### Calculated net spin moment per atom and Fermi velocity of crystals that contain sulfur

The table lists the net spin moment per atom and Fermi velocity of 9 crystals that contain sulfur, calculated with PBEsol in GPAW 26.7.0. Unlike the other columns, the mean atomic mass comes from the formula alone.

```
crystal  structure  mean atomic mass (u)  net moment per atom (μB)  mean Fermi velocity (×10⁵ m/s)
Mn2TeS        P3m1                  67.4                       2.4                             1.6
Fe2SO         R-3m                  39.9                       1.6                             2.3
MnCdSeS        R3m                  69.6                       1.2                             3.2
CdFeSO         R3m                  54.1                       0.9                             1.9
MnWSeS        P3m1                  87.5                       0.8                             3.5
MnBiSeS       P3m1                  93.7                       0.7                             4.0
NaVS2          R3m                  34.5                       0.5                             0.8
Co2SO         P3m1                  41.5                       0.5                             2.5
Mn2SeS       P-6m2                  55.2                       0.0                             2.8
```

The Fermi velocity shows no clear dependence on the net spin moment per atom in these data. The net spin moment per atom is largest for Mn2TeS and smallest for Mn2SeS, at 2.4 μB and 0.0 μB.

Such calculations leave open whether all of these crystals can be made, and some have never existed beyond paper.